Calculated maximum atomic spin moment and volume per atom of crystals of space group Cmcm

For this exercise, 18 crystals of space group Cmcm were calculated with PBE+U in VASP, and the table gives their maximum atomic spin moment and volume per atom. Keep in mind that the mean atomic mass needs no calculation of this kind, since the formula alone fixes it.

| crystal | max. spin moment of an atom (μB) | volume per atom (Å³) | mean atomic mass (u) |
|---|---|---|---|
| MnAlF5 | 4.7 | 12.6 | 25.27 |
| CsNaVO3 | 1.1 | 16.4 | 42.47 |
| BaFe2B2O7 | 4.2 | 13.1 | 31.89 |
| Na3Co2O4 | 1.7 | 13.3 | 27.87 |
| EuCd4Pd | 6.8 | 24.7 | 118.00 |
| CoRhO3 | 2.7 | 11.0 | 41.97 |
| CsGdMnSe3 | 6.9 | 32.2 | 97.00 |
| Gd2Ru3Sn9 | 7.0 | 22.4 | 120.44 |
| KZrFeF7 | 3.8 | 15.1 | 31.92 |
| Mg2CrBiO6 | 1.0 | 13.7 | 40.56 |
| ZrTlFeF7 | 3.8 | 15.5 | 48.44 |
| MnTlSnF7 | 4.7 | 15.6 | 51.10 |
| KLi2FeO3 | 4.1 | 12.5 | 22.40 |
| Rb3Mn2O4 | 3.7 | 20.6 | 47.81 |
| MnCdCuO4 | 3.1 | 12.9 | 42.13 |
| KHfNiF7 | 1.9 | 14.5 | 40.93 |
| RbK2Ni2O4 | 1.0 | 17.0 | 38.34 |
| Gd3Pd2SiAs2 | 6.9 | 21.1 | 107.81 |

As a rule, the volume per atom and the mean atomic mass rise together here, although the rule need not hold for every pair. A case that runs against it is Na3Co2O4, whose volume per atom of 13.3 Å³ exceeds the 11.0 Å³ of CoRhO3, while its mean atomic mass of 27.87 u is lower than the value for CoRhO3, 41.97 u. Likewise, KZrFeF7 and MnCdCuO4 do not follow the tendency. For KZrFeF7 we find a volume per atom of 15.1 Å³ and a mean atomic mass of 31.92 u, for MnCdCuO4 a volume per atom of 12.9 Å³ and a mean atomic mass of 42.13 u. So KZrFeF7 has the larger volume per atom, while its mean atomic mass is lower. A mean volume per atom of 25.2 Å³ is found for the 3 crystals that contain gadolinium, and one of 15.2 Å³ for the rest. Of the crystals in the table, CsGdMnSe3 has the largest volume per atom, 32.2 Å³, and CoRhO3 the smallest, 11.0 Å³.